**Calculated band gap and net spin moment per atom for crystals that contain oxygen**

We look at 19 crystals that contain oxygen in this table. The band gap and net spin moment per atom were calculated with PBE+U, using VASP. The structures used here come from an earlier relaxation with PBEsol. No calculation is behind the mean atomic mass. You can read it off the formula.

| crystal | structure | mean atomic mass (u) | band gap (eV) | net moment per atom (μB) |
|---|---|---|---|---|
| Ti2VWO8 | Cm | 38 | 0.000 | 0.18 |
| TiAlO3 | R3c | 25 | 0.000 | 0.20 |
| SrCaTiMnO6 | Pmmm | 33 | 0.000 | 0.30 |
| TiNbO4 | P4/mmm | 34 | 0.000 | 0.17 |
| La2AlRuO6 | P4/mmm | 50 | 0.000 | 0.07 |
| KEuHfCrO6 | F-43m | 52 | 0.000 | 0.80 |
| LaYCo2O6 | P-3m1 | 44 | 0.000 | 0.80 |
| Li4NbCu3O8 | C2/m | 27 | 0.000 | 0.22 |
| ZrTiNb2O8 | Pm | 38 | 0.000 | 0.10 |
| TiNbV2O8 | Pm | 31 | 0.000 | 0.24 |
| Zr3VO8 | Pm-3m | 38 | 0.000 | 0.09 |
| PrBi2BrO4 | P4/mmm | 88 | 0.620 | 0.25 |
| ZrHfTiNbO8 | Pm | 45 | 0.686 | 0.08 |
| HfVO4 | P2_1/c | 49 | 1.318 | 0.17 |
| Gd2SeO2 | P-3m1 | 85 | 1.955 | 2.80 |
| TiZn3NiSiO8 | R3m | 33 | 3.114 | 0.14 |
| NiO | R-3m | 37 | 3.322 | 0.00 |
| TiNi4SiO8 | F-43m | 31 | 3.358 | 0.57 |
| TiZnNi3SiO8 | R3m | 32 | 3.441 | 0.43 |

Sort the crystals by the net spin moment per atom, and the band gap shows no clear pattern. The largest net spin moment per atom belongs to Gd2SeO2 (2.80 μB). The smallest net spin moment per atom belongs to NiO (0.00 μB).